Maximum zone-centre phonon frequency without LO shift and mean nearest-neighbour distance for a set of crystals that contain lead

For this exercise we took 12 crystals that contain lead and calculated their maximum zone-centre phonon frequency without LO shift and mean nearest-neighbour distance with MACE-MPA-0, using MACE 0.3.16. The results are in the table.

| crystal | structure | max. phonon at Γ, no LO shift (cm⁻¹) | mean nearest-neighbour distance (Å) |
|---|---|---|---|
| SrCaPb2Se6 | I-42m | 262.22 | 2.77 |
| PbSb2O6 | R-3m | 778.13 | 2.07 |
| Ti6GaPb | Pm-3 | 302.56 | 2.62 |
| Ca2MgGe2Pb | P-4m2 | 227.97 | 2.97 |
| ZrRuPb2O6 | I4mm | 741.91 | 2.15 |
| Si2PbN4 | I-42d | 721.39 | 1.82 |
| TaAlPb2O6 | Fm-3m | 765.53 | 2.13 |
| Li2Mg2Pb2O5 | P-3m1 | 537.97 | 2.24 |
| Ta3Nb3Pb2 | Pmm2 | 152.26 | 2.74 |
| BaCa2PbSe | P4/mmm | 214.26 | 3.08 |
| BaRu3Pb2O9 | P4/mmm | 595.59 | 2.16 |
| BaPb2 | CdI2 type | 102.56 | 3.27 |

The mean nearest-neighbour distance and the maximum zone-centre phonon frequency without LO shift tended to move in opposite directions. Crystals whose mean nearest-neighbour distance was larger mostly had a maximum zone-centre phonon frequency without LO shift that was lower. The trend breaks for Ca2MgGe2Pb and Ta3Nb3Pb2. Although the mean nearest-neighbour distance of Ca2MgGe2Pb is larger (2.97 Å, compared with 2.74 Å for Ta3Nb3Pb2), the maximum zone-centre phonon frequency without LO shift of Ca2MgGe2Pb is higher (227.97 cm⁻¹, compared with 152.26 cm⁻¹).